This table gathers band gap and effective hole mass for 10 crystals of three elements. All of them came from r2SCAN+D4 calculations run in VASP. The calculations started from structures that had already been relaxed with PBE+D3(BJ).

```
crystal   structure  band gap (eV)  hole mass (mₑ)
AlBN2            R3           2.60           1.435
MgAl2S4        R-3m           2.50           0.953
AgSO3        P2_1/m           1.64           2.380
Al2SeS       P6_3mc           1.52           0.533
GaInS2        P-6m2           1.42           0.406
GaInS2          R3m           1.38           0.357
Ga5InTe6         Cm           1.02           0.307
In4Se3S      Pmn2_1           0.89           0.238
Al2PN         P-6m2           0.74           1.204
Sb4Te3S3         Cm           0.37           0.134
```

The effective hole mass and the band gap tended to go up together in this table. The tendency did not hold for Al2PN and GaInS2 (P-6m2). Although Al2PN had the larger effective hole mass, 1.204 mₑ against 0.406 mₑ, its band gap was smaller (0.74 eV against 1.42 eV).

The 4 crystals that contain indium had a mean effective hole mass of 0.327 mₑ, the rest one of 1.107 mₑ. Among these crystals, AgSO3 had the largest effective hole mass, at 2.380 mₑ, and Sb4Te3S3 the smallest, at 0.134 mₑ.